I calculated the formation energy, volume per atom and density of 18 crystals of space group P-3m1 with PBEsol, using GPAW, and put the results in the table below.

| crystal | formation energy (eV/atom) | volume per atom (Å³) | density (g/cm³) |
|---|---|---|---|
| KTlI2 | -1.1708 | 42.04 | 4.911 |
| CuAg2Br3 | -0.3092 | 21.35 | 6.728 |
| Cs2NaF3 | -2.5804 | 21.33 | 4.486 |
| MnCrTe2 | 0.0199 | 20.82 | 7.220 |
| Li2CuBr3 | -1.1714 | 19.49 | 4.504 |
| ZnNiSn2 | -0.1941 | 18.61 | 8.062 |
| Cs2SrSiO4 | -1.4770 | 17.14 | 5.397 |
| Nb4BTe2C | -0.5175 | 16.05 | 8.400 |
| Hf4Al2CN | -0.9480 | 15.91 | 10.361 |
| ZnAu2SnO4 | -0.7185 | 13.87 | 9.606 |
| Co2IrSi6 | -0.5449 | 13.46 | 6.562 |
| Ti3Al2W3C4 | -0.5374 | 12.10 | 9.113 |
| LiCdB2 | 0.2247 | 12.07 | 4.848 |
| ZrHfN2 | -1.5680 | 12.06 | 10.247 |
| Fe8Ni3Pt | 0.0826 | 11.70 | 9.672 |
| ZrTaN2 | -1.3098 | 11.34 | 10.986 |
| Ta2WC3 | -0.3875 | 10.71 | 15.033 |
| ZrAlMo4N6 | -0.8140 | 9.88 | 8.205 |

In general, the volume per atom goes down as the density goes up. Where the density is higher, the volume per atom tends to be smaller. It doesn't hold for every pair. For ZnNiSn2 I get a density of 8.062 g/cm³ and a volume per atom of 18.61 Å³, for LiCdB2 a density of 4.848 g/cm³ and a volume per atom of 12.07 Å³, so ZnNiSn2 has the higher density but its volume per atom is larger. I would explain the higher density of ZnNiSn2 by its heavier atoms. They average 90.37 u, compared with 35.24 u in LiCdB2, which outweighs the larger volume per atom.